For 9 crystals of space group Pmm2, minimum optical phonon frequency, Debye temperature and shear modulus were computed with UPET at the PET-OMat-S level and are collected below.

```
crystal    min. optical phonon at Γ (cm⁻¹)  elastic Debye temperature (K)  shear modulus (GPa)
AlNi2Cu                              136.4                          434.4                   65
Co3Ni2Pd3                             59.7                          380.1                   71
CoMoSiGe                              48.6                          345.7                   47
MnCoCu5Pd                            112.5                          345.1                   51
NiW                                   52.7                          313.9                   74
NiCuAuPt                              81.3                          267.6                   56
NbFePb2O6                             35.4                          242.9                   24
ZnPbSbP                               45.4                          197.8                   20
Ag5AuSn2                              34.4                          147.6                   14
```

Where the minimum optical phonon frequency is higher, the Debye temperature is usually higher too. This does not hold for NiCuAuPt and CoMoSiGe: NiCuAuPt has the higher minimum optical phonon frequency (81.3 cm⁻¹ against 48.6 cm⁻¹), but its Debye temperature is lower (267.6 K against 345.7 K). Crystals that contain copper (3 in total) have a mean minimum optical phonon frequency of 110.1 cm⁻¹, against 46.0 cm⁻¹ for the others. The highest minimum optical phonon frequency in the table belongs to AlNi2Cu (136.4 cm⁻¹), the lowest to Ag5AuSn2 (34.4 cm⁻¹).

Whether each of these crystals can be synthesised is not settled by such calculations. Some of them exist only on paper.